This table holds minimum direct gap and ionisation energy of 15 films with (010) faces, each computed with PBE using Quantum ESPRESSO.

```
crystal           crystal structure                    film  minimum direct gap (eV)  ionisation energy (eV)
La2YSc2InN6(010)                  –  7 Å, La at the surface                    0.375                     2.0
YScN2(010)                     C2/m                   6.7 Å                    1.103                     3.1
Ca4AsPI2(010)                  C2/m                   6.5 Å                    0.730                     3.5
GeSnSb2Te5(010)                  Cm                  12.4 Å                    0.527                     4.5
Na2Bi2TeS3(010)                  Cm                   8.3 Å                    1.730                     4.8
SiGeSn(010)                      Cm         4.2 Å, H-capped                    1.937                     5.0
Li2ScBiS4(010)                 C2/m                   5.7 Å                    0.782                     5.0
AlGa3InAs5(010)                  Cm                   4.1 Å                    1.675                     5.3
AlIn3P4(010)                     Cm                   4.1 Å                    2.017                     5.6
ZnCdO2(010)                  Pmc2_1                   6.1 Å                    0.946                     5.8
Si2SeC2O7(010)                    –  8 Å, Se at the surface                    2.424                     6.0
ScHO2(010)                     Pnma                   6.5 Å                    4.256                     6.3
HfGeO4(010)                    Cmmm                  10.0 Å                    0.867                     6.9
ZrO2(010)                         –  10 Å, O at the surface                    3.336                     7.0
NbVO5(010)                       Cm                   5.6 Å                    2.189                     7.2
```

The minimum direct gap is largest for ScHO2(010) and smallest for La2YSc2InN6(010), at 4.256 eV and 0.375 eV. Crystals with a higher ionisation energy mostly have a larger minimum direct gap. Not every pair follows this. For HfGeO4(010) the ionisation energy is 6.9 eV, for SiGeSn(010) it is 5.0 eV, yet the minimum direct gap of HfGeO4(010), at 0.867 eV, is smaller than the 1.937 eV of SiGeSn(010). Li2ScBiS4(010) against YScN2(010) breaks the tendency too. The ionisation energy of Li2ScBiS4(010) is higher (5.0 eV vs. 3.1 eV), but its minimum direct gap, 0.782 eV, is smaller than the 1.103 eV of YScN2(010). The 6 crystals that contain oxygen have a mean minimum direct gap of 2.336 eV. The others average 1.208 eV. HfGeO4(010) (ionisation energy 6.9 eV, minimum direct gap 0.867 eV) and ZrO2(010) (ionisation energy 7.0 eV, minimum direct gap 3.336 eV) match in ionisation energy but not in minimum direct gap.